This table contains 10 sulfur vacancies. For each, the defect formation energy and gap between filled and empty levels were calculated with PBE+D3(BJ) in VASP 6.6.1.

```
crystal,crystal structure,defect,defect formation energy (eV),gap between filled and empty levels (eV)
Al2SeS,P-6m2,"S vacancy, +1.5% biaxial strain in the (0001) plane, cell of 31 atoms",4.047,0.67
WTeS,P-6m2,"S vacancy, cell of 23 atoms",4.035,0.00
W2TeS3,P3m1,"S vacancy (site 2 of 3), cell of 23 atoms",3.588,0.46
WMo3Se3S5,Cm,"S vacancy (site 2 of 5), cell of 23 atoms",3.459,0.21
WMo3Se2S6,P3m1,"S vacancy (site 4 of 6), cell of 35 atoms",3.330,0.00
WMoS4,P-3m1,"S vacancy (site 3 of 4), cell of 47 atoms",3.321,0.12
ZrS2,CdI2 type,"S vacancy, −4.5% biaxial strain in the (0001) plane, cell of 26 atoms",3.135,0.00
GaIn3Se2S2,P3m1,"S vacancy (site 1 of 2), cell of 31 atoms",2.469,0.53
Sb2S3,R-3m,"S vacancy (6-fold site), cell of 34 atoms",1.920,0.00
NbS2Cl2,C2/m,"S vacancy (site 1 of 2), cell of 29 atoms",0.840,1.21
```

Within this table, knowing the gap between filled and empty levels of a crystal does not indicate its defect formation energy.